### Electron affinity, band gap and mean nearest-neighbour distance of films that contain calcium

This table reports calculated electron affinity, band gap and mean nearest-neighbour distance for 6 films that contain calcium. The calculations were made with PBEsol in GPAW.

| crystal | crystal structure | film | electron affinity (eV) | band gap (eV) | mean nearest-neighbour distance (Å) |
|---|---|---|---|---|---|
| CaTe(001) | rock salt | 15.7 Å | 3.091 | 1.5 | 3.115 |
| BaCa2S3(11-20) | P-3m1 | 6.2 Å | 2.436 | 1.4 | 2.824 |
| Rb2CaHfSe4(010) | C2/m | 8.1 Å | 2.374 | 2.2 | 2.795 |
| CaF2(111) | fluorite | 6.3 Å | 1.361 | 6.7 | 2.328 |
| CaCdF4(11-20) | R-3m | 3.8 Å | 3.084 | 4.4 | 2.217 |
| CaMoO4(001) | I4_1/a | 5.7 Å | 3.695 | 3.7 | 1.852 |

Crystals with a larger mean nearest-neighbour distance mostly have a smaller band gap. The tendency does not hold for CaF2(111) and CaMoO4(001). The mean nearest-neighbour distance is 2.328 Å for CaF2(111) and 1.852 Å for CaMoO4(001), so it is larger for CaF2(111), whereas the band gap of CaF2(111) (6.7 eV) is larger than that of CaMoO4(001) (3.7 eV).